# Calculated maximum zone-centre phonon frequency without LO shift, bulk modulus and minimum optical phonon frequency for crystals that contain antimony

What you see in the table are the maximum zone-centre phonon frequency without LO shift, bulk modulus and minimum optical phonon frequency of 14 crystals that contain antimony, calculated with SevenNet-l3i5 using SevenNet 0.13.0.

| crystal | max. phonon at Γ, no LO shift (cm⁻¹) | bulk modulus (GPa) | min. optical phonon at Γ (cm⁻¹) |
|---|---|---|---|
| Ag2Sb8O21 (C2/m) | 883.2 | 168 | 46 |
| Ga2In2SbP3 (Cm) | 322.9 | 56 | 52 |
| BiSbTe3 (Cc) | 140.5 | 16 | 27 |
| TaFeSb (half-Heusler) | 206.8 | 179 | 126 |
| GaHgSbS (R3m) | 274.3 | 35 | 32 |
| AgSbTeSe (P3m1) | 138.8 | 54 | 39 |
| AlIn4Sb5 (Cm) | 259.5 | 38 | 32 |
| Ga4Sb2AsP (Pm) | 321.6 | 51 | 58 |
| Li3SbTe3S (R3m) | 377.6 | 11 | 45 |
| Sb3N5 (Cmcm) | 823.5 | 151 | 95 |
| GeSb2O6 (R3) | 677.4 | 63 | 96 |
| In5SbAs4 (Cm) | 200.4 | 45 | 37 |
| GaB2SbP2 (P3m1) | 646.1 | 88 | 93 |
| Li6SbAsO8 (P2) | 702.5 | 94 | 131 |

The bulk modulus spans from 11 GPa for Li3SbTe3S up to 179 GPa for TaFeSb. If you sort by minimum optical phonon frequency, the bulk modulus tends to climb along with it. It is a tendency, not a strict rule. Not every pair fits. For GeSb2O6 the minimum optical phonon frequency is 96 cm⁻¹ and for Ag2Sb8O21 it is 46 cm⁻¹, so GeSb2O6 is ahead there. Its bulk modulus, however, is lower: 63 GPa for GeSb2O6, 168 GPa for Ag2Sb8O21. Li3SbTe3S and AlIn4Sb5 break the pattern too. Li3SbTe3S has the higher minimum optical phonon frequency of the two (45 cm⁻¹ against 32 cm⁻¹), but its bulk modulus of 11 GPa is lower than the 38 GPa of AlIn4Sb5. Take Sb3N5 and GeSb2O6, with minimum optical phonon frequency values of 95 cm⁻¹ and 96 cm⁻¹. Those are nearly the same, but the bulk modulus comes out as 151 GPa for Sb3N5 and 63 GPa for GeSb2O6. Averaged over the 3 crystals that contain tellurium, the bulk modulus is 27 GPa. Over the remaining crystals it is 88 GPa. Keep in mind that a calculation of this kind cannot show whether each of these crystals can actually be made. Some of them exist only on paper.